Films with (010) faces that contain germanium and their density of states near the Fermi level and work function

The density of states near the Fermi level and work function in this table came from revPBE calculations run in SIESTA, one for each of the 8 films with (010) faces that contain germanium. The geometries came from an earlier relaxation with PBEsol.

| crystal | crystal structure | film | DOS within 0.2 eV of the Fermi level (states/eV per atom) | work function (eV) |
|---|---|---|---|---|
| Ni2SiGe(010) | Pmc2_1 | 5.6 Å | 0.652 | 4.002 |
| PtGe2(010) | Pnnm | 6.2 Å | 0.494 | 4.431 |
| Pt2SiGe(010) | P2_1/m | 5.5 Å | 0.447 | 4.557 |
| PtIrSiGe(010) | P2_1/m | 3.6 Å | 0.439 | 4.509 |
| CoNiSiGe(010) | Pmc2_1 | 17.5 Å | 0.361 | 3.895 |
| Si4GeC(010) | Imm2 | 5.5 Å | 0.343 | 4.592 |
| Si4GeC3(010) | Cm | 4.8 Å | 0.329 | 4.804 |
| PdPtSiGe(010) | Pmc2_1 | 18.3 Å | 0.320 | 4.001 |

We looked for a link between density of states near the Fermi level and work function and, for these crystals, did not find a clear one. Looking down the density of states near the Fermi level column, Ni2SiGe(010) came out on top with 0.652 states/eV per atom, while PdPtSiGe(010) was at the other end with 0.320 states/eV per atom.